Each of the 12 films with (11-20) faces below appears with its work function and mean nearest-neighbour distance, computed with PBEsol in VASP.

```
crystal	crystal structure	film	work function (eV)	mean nearest-neighbour distance (Å)
B5SbAs4(11-20)	R3m	5.2 Å	5.43	2.0593
PdPtSnSb(11-20)	P3m1	8.2 Å	4.72	2.6497
PdSb(11-20)	NiAs type	12.3 Å	4.71	2.6752
Al2Ga4As3N3(11-20)	–	8 Å, N at the surface	4.70	1.9672
IrRu(11-20)	R-3m	8.1 Å	4.69	2.5691
FeSe(11-20)	NiAs type	3.7 Å	4.66	2.3432
VCoNiSi3(11-20)	R3m	5.7 Å	4.64	2.2706
Al6CoNiRu(11-20)	P3m1	6.0 Å	4.49	2.4066
CaMn2Sb2(11-20)	P-3m1	8.3 Å	3.94	2.6886
Sr5Al3Ga5In2(11-20)	–	11 Å, In at the surface	3.84	2.8224
Zr2CN(11-20)	R-3m	6.5 Å	3.30	2.1524
La2CCl(11-20)	R-3m	3.8 Å	2.45	2.4960
```

For work function, the extremes are B5SbAs4(11-20) with 5.43 eV and La2CCl(11-20) with 2.45 eV. Sorting the entries by work function gives no recognizable pattern in the mean nearest-neighbour distance.